The values of mean nearest-neighbour distance and formation energy shown here for 8 crystals that contain oxygen were obtained from calculations with SevenNet-l3i5, run in SevenNet 0.13.0.

| crystal | mean nearest-neighbour distance (Å) | formation energy (eV/atom) |
|---|---|---|
| HfNbSi2O8 (P2) | 1.83 | -2.6665 |
| MgNb2O5 (Cmcm) | 1.96 | -2.4378 |
| ZrSn2Pb3O9 (Pmm2) | 2.16 | -1.7226 |
| Sr2ZrHfO6 (Pmm2) | 2.19 | -3.2791 |
| SiO2 (I-4m2) | 1.63 | -2.7712 |
| NaInSnO4 (Pmc2_1) | 2.14 | -1.6444 |
| KLaHfTiO6 (F-43m) | 2.15 | -3.1002 |
| Na2OsO4 (P-62m) | 2.04 | -1.3529 |

The mean nearest-neighbour distance and the formation energy vary largely independently of one another across the table. Averaged over the 3 crystals that contain hafnium, the formation energy is -3.0153 eV/atom, while the remaining crystals average -1.9858 eV/atom. Although the mean nearest-neighbour distance of ZrSn2Pb3O9 (2.16 Å) is close to that of KLaHfTiO6 (2.15 Å), the two differ noticeably in formation energy, with -1.7226 eV/atom against -3.1002 eV/atom.